Here are 11 crystals with the wurtzite structure, with their lattice parameter c and minimum direct gap as calculated with MS2 using GPAW.

| crystal | c (Å) | minimum direct gap (eV) |
|---|---|---|
| BN | 4.20 | 9.1 |
| AlN | 4.99 | 4.6 |
| GaN | 5.24 | 1.8 |
| BP | 5.28 | 3.5 |
| ZnS | 6.25 | 2.6 |
| GaP | 6.38 | 1.8 |
| CuBr | 6.58 | 0.7 |
| GaAs | 6.60 | 0.8 |
| CdSe | 7.05 | 1.0 |
| GaSb | 7.09 | 0.3 |
| AlSb | 7.15 | 1.5 |

By and large, the larger the lattice parameter c, the smaller the minimum direct gap. Not every pair fits. With a lattice parameter c of 7.15 Å, AlSb is ahead of CuBr at 6.58 Å, but its minimum direct gap of 1.5 eV is larger than the 0.7 eV of CuBr. The minimum direct gap declines steadily along BN 9.1 eV, AlN 4.6 eV, GaN 1.8 eV, where one element is swapped for the next one down its group.